The Fermi velocity and net spin moment per atom of crystals that contain palladium

We consider here 13 crystals that contain palladium, whose Fermi velocity and net spin moment per atom were computed with r2SCAN in GPAW and are listed in the table that follows. The crystal structures had previously been relaxed with PBEsol.

| crystal | mean Fermi velocity (×10⁵ m/s) | net moment per atom (μB) |
|---|---|---|
| VPd3 (Cu3Au type) | 3.0 | 0.344 |
| Co3Pd (P-6m2) | 3.6 | 1.459 |
| Ni2Pd (P-3m1) | 3.3 | 0.627 |
| AgPd2Ru (Heusler) | 3.0 | 0.787 |
| Fe2CoPd (I4/mmm) | 3.6 | 1.944 |
| Fe2CoPd (P4/mmm) | 4.1 | 1.979 |
| Ni2Pd (I4/mmm) | 3.2 | 0.614 |
| CoPd (WC type) | 3.8 | 1.153 |
| Fe2Pd (Immm) | 4.1 | 2.077 |
| FeCo2Pd (P4/mmm) | 4.3 | 1.730 |
| CoPd (R-3m) | 3.9 | 1.111 |
| FePd (P4/mmm) | 5.7 | 1.720 |
| Ni2Pd (Immm) | 3.0 | 0.640 |

A larger net spin moment per atom tends to accompany a higher Fermi velocity in this table. The tendency does not hold for Fe2CoPd (I4/mmm) and CoPd (R-3m). Although the net spin moment per atom of Fe2CoPd (I4/mmm) is larger (1.944 μB as against 1.111 μB), its Fermi velocity of 3.6 ×10⁵ m/s is lower than the 3.9 ×10⁵ m/s of CoPd (R-3m). The 5 crystals that contain iron have a mean Fermi velocity of 4.4 ×10⁵ m/s, the remainder one of 3.4 ×10⁵ m/s.